### Crystals that contain vanadium: calculated mean nearest-neighbour distance, density and density of states near the Fermi level

The following table gives the mean nearest-neighbour distance, density and density of states near the Fermi level of 12 crystals that contain vanadium, as calculated with PBEsol in Quantum ESPRESSO.

| crystal | mean nearest-neighbour distance (Å) | density (g/cm³) | DOS within 0.2 eV of the Fermi level (states/eV per atom) |
|---|---|---|---|
| ZrVMn (Imma) | 2.62 | 7.348 | 0.84 |
| TiV (WC type) | 2.75 | 5.509 | 1.74 |
| VPdSi (P4/nmm) | 2.50 | 7.292 | 0.96 |
| VMnP2 (P-3m1) | 2.31 | 5.612 | 0.73 |
| Hf2Nb2VN5 (I4/mmm) | 2.12 | 10.457 | 0.48 |
| Ta2VRu3Si3 (Amm2) | 2.47 | 10.511 | 0.75 |
| HfTiVN3 (I4mm) | 2.05 | 8.921 | 0.51 |
| VMo (CsCl type) | 2.63 | 8.734 | 0.65 |
| ZrVSi2 (P2_1/m) | 2.49 | 5.429 | 0.63 |
| V2AlC (P6_3/mmc) | 2.18 | 5.006 | 0.55 |
| V2N (CdI2 type) | 1.98 | 6.244 | 0.55 |
| VP2 (C2/m) | 2.35 | 4.719 | 0.17 |

Among these crystals, VP2 had the lowest density of states near the Fermi level (0.17 states/eV per atom) and TiV the highest (1.74 states/eV per atom). In most cases, a higher density of states near the Fermi level was accompanied by a larger mean nearest-neighbour distance. An exception to this tendency was V2N: its density of states near the Fermi level was higher than that of VP2 (0.55 states/eV per atom against 0.17 states/eV per atom), yet its mean nearest-neighbour distance was smaller (1.98 Å against 2.35 Å).